### Point defects in crystals that contain oxygen: defect formation energy, outward shift of the neighbours and maximum shift of a host atom

I calculated the defect formation energy, outward shift of the neighbours and maximum shift of a host atom of 16 point defects in crystals that contain oxygen with MACE-MPA-0 in MACE, and the results are in the table below.

```json
[
  {"crystal": "Cd2SnO4", "crystal structure": "Pbam", "defect": "Cd-on-Sn antisite, cell of 28 atoms", "defect formation energy (eV)": 4.605, "mean outward shift of neighbours (Å)": 0.138, "max. shift of a host atom (Å)": 0.159},
  {"crystal": "YGa2BiO6", "crystal structure": "R3", "defect": "Ga vacancy (site 1 of 2), cell of 29 atoms", "defect formation energy (eV)": 5.523, "mean outward shift of neighbours (Å)": 0.268, "max. shift of a host atom (Å)": 0.393},
  {"crystal": "SrGeO3", "crystal structure": "cubic perovskite", "defect": "O vacancy, cell of 39 atoms", "defect formation energy (eV)": 4.105, "mean outward shift of neighbours (Å)": 0.035, "max. shift of a host atom (Å)": 0.203},
  {"crystal": "Zr2HfTiO8", "crystal structure": "I-42m", "defect": "Hf-on-Zr antisite, cell of 48 atoms", "defect formation energy (eV)": -0.586, "mean outward shift of neighbours (Å)": -0.029, "max. shift of a host atom (Å)": 0.030},
  {"crystal": "MgZn2Cd3O6", "crystal structure": "P3m1", "defect": "O vacancy (site 3 of 6), cell of 35 atoms", "defect formation energy (eV)": 3.562, "mean outward shift of neighbours (Å)": 0.027, "max. shift of a host atom (Å)": 0.457},
  {"crystal": "Li2CuO2", "crystal structure": "Immm", "defect": "O vacancy, cell of 24 atoms", "defect formation energy (eV)": 2.856, "mean outward shift of neighbours (Å)": 0.053, "max. shift of a host atom (Å)": 0.258},
  {"crystal": "ZrTi2Pb3O9", "crystal structure": "Cmm2", "defect": "Zr-on-Ti antisite, cell of 30 atoms", "defect formation energy (eV)": -0.283, "mean outward shift of neighbours (Å)": 0.160, "max. shift of a host atom (Å)": 0.163},
  {"crystal": "LiNbO3", "crystal structure": "R3c", "defect": "Li vacancy, cell of 39 atoms", "defect formation energy (eV)": 4.468, "mean outward shift of neighbours (Å)": 0.116, "max. shift of a host atom (Å)": 0.159},
  {"crystal": "ZnO", "crystal structure": "R3m", "defect": "Zn vacancy (site 1 of 4), cell of 31 atoms", "defect formation energy (eV)": 1.470, "mean outward shift of neighbours (Å)": 0.159, "max. shift of a host atom (Å)": 0.309},
  {"crystal": "Al3InO6", "crystal structure": "R3", "defect": "In vacancy, cell of 39 atoms", "defect formation energy (eV)": 6.928, "mean outward shift of neighbours (Å)": 0.059, "max. shift of a host atom (Å)": 0.219},
  {"crystal": "TaNb3O8", "crystal structure": "Cmmm", "defect": "O vacancy (site 1 of 3), cell of 23 atoms", "defect formation energy (eV)": 5.332, "mean outward shift of neighbours (Å)": -0.357, "max. shift of a host atom (Å)": 0.449},
  {"crystal": "Zn2SiO4", "crystal structure": "I-42d", "defect": "Zn-on-Si antisite, cell of 28 atoms", "defect formation energy (eV)": 7.710, "mean outward shift of neighbours (Å)": 0.258, "max. shift of a host atom (Å)": 0.266},
  {"crystal": "TaNbAl2N4O2", "crystal structure": "P1", "defect": "O vacancy (next to 1 Al and 1 Ta), cell of 29 atoms", "defect formation energy (eV)": 6.256, "mean outward shift of neighbours (Å)": -0.200, "max. shift of a host atom (Å)": 0.212},
  {"crystal": "GaInCuO4", "crystal structure": "R3m", "defect": "O vacancy (next to 1 Ga), cell of 27 atoms", "defect formation energy (eV)": 3.051, "mean outward shift of neighbours (Å)": 0.430, "max. shift of a host atom (Å)": 0.430},
  {"crystal": "SnSiO4", "crystal structure": "Cmmm", "defect": "Sn-on-Si antisite, +1% biaxial strain in the (001) plane, cell of 24 atoms", "defect formation energy (eV)": 3.170, "mean outward shift of neighbours (Å)": 0.189, "max. shift of a host atom (Å)": 0.220},
  {"crystal": "ScAl2InO6", "crystal structure": "R3", "defect": "Al vacancy (site 2 of 2), cell of 39 atoms", "defect formation energy (eV)": 11.104, "mean outward shift of neighbours (Å)": 0.167, "max. shift of a host atom (Å)": 0.196}
]
```

The maximum shift of a host atom ranges from 0.030 Å for the Hf-on-Zr antisite in Zr2HfTiO8 to 0.457 Å for the O vacancy in MgZn2Cd3O6. In this table, the maximum shift of a host atom and the outward shift of the neighbours are not related in any clear way. The maximum shift of a host atom is almost the same for the O vacancy in MgZn2Cd3O6 and the O vacancy in TaNb3O8, 0.457 Å and 0.449 Å, while the outward shift of the neighbours differs clearly, 0.027 Å against -0.357 Å. For these energies, the defects are taken as neutral, and any atoms added or removed are exchanged with the pure elements.